## Crystals of three elements: volume per atom and density

The table below lists the volume per atom and density of 9 crystals of three elements, calculated with PBE+D3 in SIESTA 5.4.2. Whereas the other quantities were calculated, the mean atomic mass is fixed by the chemical formula.

\begin{tabular}{lrrrr}
\hline
crystal & structure & mean atomic mass (u) & volume per atom (Å³) & density (g/cm³) \\
\hline
AlGa5Sb6 & Cm & 92 & 29.87 & 5.125 \\
Mg2SnO4 & Imma & 33 & 12.08 & 4.542 \\
In2AsP & P3m1 & 84 & 27.83 & 5.004 \\
LiNO3 & R-3c & 14 & 9.58 & 2.390 \\
Ga2CdSe4 & I-4 & 81 & 26.12 & 5.156 \\
CaZn2P2 & P-3m1 & 47 & 18.81 & 4.111 \\
In4Se3S & P3m1 & 91 & 29.66 & 5.096 \\
KMgBi & P4/nmm & 91 & 33.50 & 4.500 \\
In2AsP & Pca2\_1 & 84 & 25.35 & 5.495 \\
\hline
\end{tabular}

Among these crystals, the volume per atom is largest for KMgBi (33.50 Å³) and smallest for LiNO3 (9.58 Å³). In most cases, a higher mean atomic mass is accompanied by a larger volume per atom. Compared with KMgBi, AlGa5Sb6 has the higher mean atomic mass (92 u against 91 u) and nevertheless the smaller volume per atom (29.87 Å³ against 33.50 Å³), contrary to the tendency.